**Table of change in volume per atom and distance to the site's neighbours for phosphorus-doped crystals**

The table lists the change in volume per atom and distance to the site's neighbours of 12 phosphorus-doped crystals, all calculated with MACE-MPA-0 in MACE 0.3.16.

```
crystal     crystal structure                     defect  change in volume (%)  mean distance to neighbours (Å)
Bi2SeO2                I4/mmm  P-doped, cell of 25 atoms                −0.890                           3.5673
KCSN                     Pbcm  P-doped, cell of 32 atoms                 2.549                           1.5901
Sn2Pb2SeS3                R3m  P-doped, cell of 32 atoms                −0.696                           2.8745
Mg3N2                P6_3/mmc  P-doped, cell of 70 atoms                 1.780                           2.4777
RbTlO                  P4/nmm  P-doped, cell of 24 atoms                −5.894                           2.7574
CaS               zinc blende  P-doped, cell of 32 atoms                 0.684                           2.7355
Ti4C3N                   R-3m  P-doped, cell of 32 atoms                 3.247                           2.3194
Sr2RuO4                I4/mmm  P-doped, cell of 35 atoms                 3.436                           2.2053
BaAl2O4                P6_322  P-doped, cell of 42 atoms                 5.864                           2.2948
Zr2Hf2NbN5                R3m  P-doped, cell of 40 atoms                 1.909                           2.4233
MgCd3S4                P2_1/m  P-doped, cell of 32 atoms                 0.264                           2.6936
BaWO4                  I4_1/a  P-doped, cell of 24 atoms                 5.080                           2.2578
```

Of the crystals in the table, P-doped Bi2SeO2 had the largest distance to the site's neighbours, at 3.5673 Å, and P-doped KCSN the smallest, at 1.5901 Å. In most cases, a larger distance to the site's neighbours went with a smaller change in volume per atom.

The tendency did not hold for P-doped BaAl2O4 and P-doped KCSN. P-doped BaAl2O4 had a distance to the site's neighbours of 2.2948 Å and a change in volume per atom of 5.864 %, while P-doped KCSN had 1.5901 Å and 2.549 %, so the larger distance to the site's neighbours came with the larger change in volume per atom. Averaged over the 4 crystals that contain nitrogen, the distance to the site's neighbours was 2.2026 Å. For the rest it was 2.6733 Å.